Calculated minimum direct gap and lattice parameter c of crystals of space group Fmm2

Listed below are 8 crystals of space group Fmm2, each with its minimum direct gap and lattice parameter c as calculated with r2SCAN+rVV10 in the unnamed plane-wave code.

```
crystal,minimum direct gap (eV),c (Å)
BAs,0.85,5.82
BP,1.01,5.54
AlGa2N3,2.24,5.33
ScB2N3,2.55,4.84
InB2N3,3.48,4.88
GaB2N3,4.10,4.70
AlB2N3,4.17,4.67
BN,5.13,4.33
```

- With 5.13 eV, BN has the largest minimum direct gap in the table, and BAs has the smallest, at 0.85 eV.
- Crystals with a larger lattice parameter c mostly have a smaller minimum direct gap.
- For InB2N3, the lattice parameter c of 4.88 Å exceeds the 4.84 Å of ScB2N3, yet its minimum direct gap is larger, 3.48 eV against 2.55 eV, contrary to the trend.